The table holds the formation energy and maximum zone-centre phonon frequency without LO shift of 11 crystals of the CsCl type. All values are my own calculations with optB88-vdW, run in VASP 6.6.1.

```
crystal	formation energy (eV/atom)	max. phonon at Γ, no LO shift (cm⁻¹)
ZrRu	-0.6825	180.33
TiFe	-0.4974	238.14
RuSi	-0.4753	204.71
AlFe	-0.3709	338.29
VRu	-0.2149	42.46
TaMo	-0.1897	219.13
VFe	-0.1669	190.79
NbMo	-0.1324	247.58
FeCo	-0.0318	227.30
WMo	-0.0139	171.64
CoMo	0.2647	132.94
```

In this set the formation energy is lowest for ZrRu (-0.6825 eV/atom) and highest for CoMo (0.2647 eV/atom). I see no clear relation between the formation energy and the maximum zone-centre phonon frequency without LO shift in this table.